### Calculated mean nearest-neighbour distance and band gap of crystals of space group I-4m2

Calculations with RPBE, carried out in GPAW, provided the mean nearest-neighbour distance and band gap of the 15 crystals of space group I-4m2 given in the table. The mean atomic mass depends only on the chemical formula and is therefore not a result of the calculations.

| crystal | mean atomic mass (u) | mean nearest-neighbour distance (Å) | band gap (eV) |
|---|---|---|---|
| NaAgPdH4 | 34.47 | 1.8872 | 0.4 |
| AlGa2N3 | 34.74 | 1.9640 | 2.0 |
| TiSnO4 | 38.43 | 2.0179 | 2.3 |
| AlGa2P3 | 43.23 | 2.4098 | 1.7 |
| HfTiO4 | 48.39 | 2.0140 | 2.2 |
| AlGa2As2N | 55.05 | 2.2976 | 0.0 |
| Al2InSbP2 | 58.75 | 2.5145 | 0.9 |
| AlGa2As3 | 65.20 | 2.5109 | 0.6 |
| Al2InAs3 | 65.59 | 2.5402 | 0.8 |
| AlGa2Sb2N | 70.66 | 2.4222 | 0.0 |
| TiAlAgRu | 70.95 | 2.6923 | 0.0 |
| Al2InSbAs2 | 73.40 | 2.5932 | 0.5 |
| ZnCd2Se3 | 87.85 | 2.6244 | 0.7 |
| Al2InSb3 | 89.01 | 2.7504 | 0.5 |
| ZnCd2Te3 | 112.17 | 2.8134 | 0.7 |

In general, a larger mean nearest-neighbour distance is accompanied by a higher mean atomic mass. Counter to this tendency, the mean atomic mass of Al2InSbP2 (58.75 u) is lower than that of AlGa2Sb2N (70.66 u), even though the mean nearest-neighbour distance of Al2InSbP2 is larger (2.5145 Å vs 2.4222 Å). A monotonic increase of the mean nearest-neighbour distance is found down the group in the series AlGa2N3 1.9640 Å, AlGa2P3 2.4098 Å, AlGa2As3 2.5109 Å.